A table of maximum zone-centre phonon frequency without LO shift and mean nearest-neighbour distance for crystals that contain bismuth

This table lists the maximum zone-centre phonon frequency without LO shift and mean nearest-neighbour distance of 10 crystals that contain bismuth. The values were calculated with PET-MAD-S 1.6 in UPET. Unlike the other values, the mean atomic mass is not a result of the calculations. It is taken from the formula.

```
crystal    structure  mean atomic mass (u)  max. phonon at Γ, no LO shift (cm⁻¹)  mean nearest-neighbour distance (Å)
Li2NbBiO6        R-3                    41                                 786.4                                 1.96
BiSbO4          Cmcm                    66                                 942.2                                 2.02
Sc2TaBiN4      P-6m2                    67                                 665.9                                 2.24
CuBiNF          P3m1                    76                                 626.2                                 2.04
Be3GaBi2P      P-6m2                    78                                 592.4                                 2.39
InBi2N3        P-3m1                    96                                 495.5                                 2.46
Ba4Bi2PN        Amm2                   127                                 282.0                                 3.00
La2BiSb3        Aem2                   142                                 138.7                                 3.11
NbBi          I4_1md                   151                                 224.3                                 2.87
PtBi2           Pa-3                   204                                 138.1                                 2.80
```

The columns for maximum zone-centre phonon frequency without LO shift and mean atomic mass show a trend. The mean atomic mass mostly decreases as the maximum zone-centre phonon frequency without LO shift increases. The trend does not hold for BiSbO4 and Li2NbBiO6. BiSbO4 has a maximum zone-centre phonon frequency without LO shift of 942.2 cm⁻¹, while Li2NbBiO6 has 786.4 cm⁻¹. However, BiSbO4 has a mean atomic mass of 66 u, which is higher than the 41 u of Li2NbBiO6. BiSbO4 has a maximum zone-centre phonon frequency without LO shift of 942.2 cm⁻¹. This is the highest maximum zone-centre phonon frequency without LO shift in the table. PtBi2 has the lowest maximum zone-centre phonon frequency without LO shift, at 138.1 cm⁻¹.